Crystals of space group P2/m that contain platinum: density, lattice parameter c and volume per atom

Calculations with LDA in the unnamed code gave the density, lattice parameter c and volume per atom of 8 crystals of space group P2/m that contain platinum. The table below shows the results. The mean atomic mass depends only on the formula. The calculations do not affect it.

| crystal | density (g/cm³) | c (Å) | mean atomic mass (u) | volume per atom (Å³) |
|---|---|---|---|---|
| TiPtSe2S2 | 6.75 | 5.85 | 78 | 19.1 |
| NbPtSe2S2 | 7.09 | 6.09 | 85 | 19.9 |
| ZrPtSe2S2 | 6.81 | 5.85 | 85 | 20.7 |
| Cu3Pt | 13.35 | 8.54 | 96 | 12.0 |
| ZrPtSe4 | 7.76 | 5.95 | 100 | 21.5 |
| CoPt2RuSi8 | 7.41 | 6.94 | 65 | 14.5 |
| Fe3CoPt8 | 18.15 | 8.48 | 149 | 13.6 |
| PtSnSe2S2 | 7.12 | 6.37 | 89 | 20.8 |

Crystals with a larger lattice parameter c mostly have a higher density as well. PtSnSe2S2 and ZrPtSe4 are an exception. PtSnSe2S2 has the larger lattice parameter c (6.37 Å against 5.95 Å). Yet its density is lower, at 7.12 g/cm³ against 7.76 g/cm³.

The 5 crystals that contain selenium have a mean lattice parameter c of 6.02 Å. The others have a mean of 7.99 Å. A similar lattice parameter c does not mean a similar density. Cu3Pt and Fe3CoPt8 have a lattice parameter c of 8.54 Å and 8.48 Å, but a density of 13.35 g/cm³ and 18.15 g/cm³.